A table of formation energy, band gap and volume per atom for crystals that contain gallium

We begin with a table of 15 crystals that contain gallium and their formation energy, band gap and volume per atom. The values come from calculations with PBE, carried out in ABINIT.

| crystal | formation energy (eV/atom) | band gap (eV) | volume per atom (Å³) |
|---|---|---|---|
| Ti4ZnGaC2 (P-6m2) | -0.6877 | 0.00 | 13.89 |
| ScAl2GaN4 (Cm) | -1.1624 | 2.93 | 11.90 |
| GaCuS2 (R3m) | -0.4129 | 0.17 | 17.87 |
| Ga2InN3 (Imm2) | -0.2410 | 0.60 | 13.10 |
| Al3Ga2InN6 (P31m) | -0.7990 | 2.04 | 11.85 |
| GaAuBi2 (P4/mmm) | 0.0799 | 0.00 | 25.13 |
| GaSbAsN (Pmm2) | 0.2506 | 0.00 | 20.12 |
| GaInSbAs (R3m) | -0.1304 | 0.00 | 30.10 |
| YAlGa4N6 (Cm) | -0.7539 | 2.02 | 12.50 |
| Al2GaInN4 (Pm) | -0.7052 | 1.56 | 12.17 |
| AlGa2As2P (I-4m2) | -0.4152 | 1.07 | 22.68 |
| YAl2GaN4 (P-42m) | -1.0021 | 1.75 | 12.73 |
| AlGa2As2N (I-4m2) | -0.1819 | 0.00 | 19.08 |
| ScGaO3 (R3c) | -2.6149 | 3.65 | 10.94 |
| GaInO3 (P6_3/mmc) | -1.6669 | 1.32 | 11.99 |

The volume per atom of GaInSbAs, 30.10 Å³, is the largest in the table, while that of ScGaO3, 10.94 Å³, is the smallest. Crystals with a larger volume per atom tend to have a higher formation energy as well.

GaInSbAs and GaSbAsN are one example that goes against this tendency. GaInSbAs has the larger volume per atom (30.10 Å³ against 20.12 Å³), but its formation energy is lower: -0.1304 eV/atom against 0.2506 eV/atom. Among the crystals, 4 contain arsenic. Their mean volume per atom is 23.00 Å³, against 14.01 Å³ for the other crystals. Measured band gaps are usually larger than those calculated with PBE.